Table of calculated density and volume per atom: crystals of three elements

This memo collects calculated density and volume per atom for 9 crystals of three elements. The calculations were run with r2SCAN in the unnamed plane-wave code. No calculation was needed for the mean atomic mass, since it follows from the formula.

| crystal | mean atomic mass (u) | density (g/cm³) | volume per atom (Å³) |
|---|---|---|---|
| Al2CoIr (Heusler) | 76.3 | 10.15 | 12.47 |
| In2Ni3Pd (P-6m2) | 85.4 | 8.82 | 16.06 |
| Mo6Si2Ge (P-62m) | 78.3 | 8.78 | 14.81 |
| TiMoN2 (Pnnm) | 43.0 | 7.28 | 9.80 |
| In2TeS (Fmmm) | 97.3 | 5.36 | 30.17 |
| Si4GeSn3 (Pm-3m) | 67.6 | 5.31 | 21.15 |
| NaInTe2 (I4/mcm) | 98.3 | 5.13 | 31.83 |
| Cd4SeS3 (Amm2) | 78.1 | 4.95 | 26.22 |
| Cs2IBr (R-3m) | 118.2 | 3.65 | 53.74 |

The mean atomic mass and the volume per atom mostly move in the same direction. A crystal with a higher mean atomic mass usually also has a larger volume per atom. Comparing In2Ni3Pd with Cd4SeS3 shows an exception. The mean atomic mass of In2Ni3Pd is higher (85.4 u against 78.1 u), while its volume per atom is smaller (16.06 Å³ against 26.22 Å³). In the comparison of Mo6Si2Ge with Si4GeSn3, the tendency is broken as well. The mean atomic mass is 78.3 u for Mo6Si2Ge and 67.6 u for Si4GeSn3, so Mo6Si2Ge has the higher mean atomic mass. The volume per atom of Mo6Si2Ge is still smaller, with 14.81 Å³ against 21.15 Å³. Of the crystals in the table, Cs2IBr has the largest volume per atom, at 53.74 Å³, and TiMoN2 has the smallest, at 9.80 Å³.